Log entry, crystals that contain iron: net spin moment per atom and degree of spin polarisation near the Fermi level

We ran r2SCAN calculations in GPAW on 11 crystals that contain iron and collected their net spin moment per atom and degree of spin polarisation near the Fermi level in the table below. We did not relax the structures again here. They come from an earlier relaxation with PBEsol.

| crystal | structure | net moment per atom (μB) | degree of spin polarisation (%) |
|---|---|---|---|
| YFe5 | P6/mmm | 1.886 | 37 |
| FeSi | rock salt | 1.004 | 49 |
| Fe2C | Pnnm | 1.242 | 62 |
| MnFe2Ni3 | Pmmm | 1.804 | 47 |
| GaFe3 | Cu3Au type | 1.796 | 50 |
| ZrFe2 | cubic Laves | 1.126 | 2 |
| FeNi | CsCl type | 1.893 | 78 |
| Fe2CoNi | Pmma | 1.968 | 70 |
| CaZrFe4 | F-43m | 1.138 | 28 |
| FeCo | P4/nmm | 2.212 | 61 |
| CsFe2As2 | I4/mmm | 0.506 | 9 |

The highest degree of spin polarisation near the Fermi level belongs to FeNi, with 78 %, and the lowest degree of spin polarisation near the Fermi level to ZrFe2, with 2 %. If you sort by degree of spin polarisation near the Fermi level, you will see the net spin moment per atom climb along with it for most of the crystals, though not for every one.

An exception to watch for is Fe2C. Its degree of spin polarisation near the Fermi level of 62 % is above the 37 % of YFe5, and still its net spin moment per atom (1.242 μB) is smaller than that of YFe5 (1.886 μB). We see the same kind of break with FeSi and CaZrFe4 too. For degree of spin polarisation near the Fermi level, FeSi has 49 % and CaZrFe4 has 28 %, so the degree of spin polarisation near the Fermi level of FeSi is higher. For net spin moment per atom, however, FeSi has 1.004 μB and CaZrFe4 has 1.138 μB, which means the net spin moment per atom of FeSi is smaller. Although Fe2C and FeCo are close in degree of spin polarisation near the Fermi level (62 % and 61 %), they are well apart in net spin moment per atom (1.242 μB and 2.212 μB). The mean degree of spin polarisation near the Fermi level is 65 % among the 3 crystals that contain nickel and 37 % among the rest.